The values in the table are not measured but calculated: volume per atom, band gap and formation energy for 14 crystals that contain caesium, obtained with PBE+D3(BJ) in CP2K. The mean atomic mass is not a result of the calculations. It follows directly from the chemical formula.

| crystal | structure | volume per atom (Å³) | band gap (eV) | formation energy (eV/atom) | mean atomic mass (u) |
|---|---|---|---|---|---|
| CsK3 | P4/mmm | 78.8 | 0.00 | 0.01 | 63 |
| CsKNa2 | P4/mmm | 57.8 | 0.00 | 0.04 | 54 |
| CsNa3 | P4/mmm | 50.4 | 0.00 | 0.06 | 50 |
| Cs6AsP | P-6m2 | 48.1 | 0.00 | −0.21 | 113 |
| Cs6Cu2SO | P-3m1 | 46.3 | 1.56 | −0.34 | 97 |
| CsRbI2 | P4/mmm | 45.6 | 3.52 | −1.79 | 118 |
| Cs5RbCl6 | P-3m1 | 41.6 | 4.90 | −2.16 | 80 |
| Cs6IBrO2 | P4/mmm | 40.5 | 0.19 | −1.36 | 104 |
| Cs3CuO | P6_3/mmc | 38.9 | 1.27 | −0.39 | 96 |
| CsRbBr2 | P4/mmm | 37.9 | 4.09 | −1.97 | 95 |
| Cs2Pb2BrCl5 | I4/mmm | 37.3 | 1.88 | −1.65 | 94 |
| CsSrCl3 | Cmcm | 34.2 | 5.34 | −2.44 | 65 |
| CsRbSr2Cl6 | Amm2 | 33.0 | 5.30 | −2.43 | 61 |
| CsAgCl2 | P4/nmm | 31.8 | 2.18 | −1.35 | 78 |

The formation energy ranges from −2.44 eV/atom for CsSrCl3 up to 0.06 eV/atom for CsNa3. If we order the crystals by band gap, the formation energy mostly falls along the list. Check Cs6Cu2SO and Cs6IBrO2 for yourself. Cs6Cu2SO has the larger band gap (1.56 eV, against 0.19 eV for Cs6IBrO2), yet its formation energy (−0.34 eV/atom) is higher than that of Cs6IBrO2 (−1.36 eV/atom). The 5 crystals that contain chlorine have a mean formation energy of −2.01 eV/atom. The others have a mean of −0.66 eV/atom.

As a rule, PBE+D3(BJ) underestimates band gaps compared with measurement.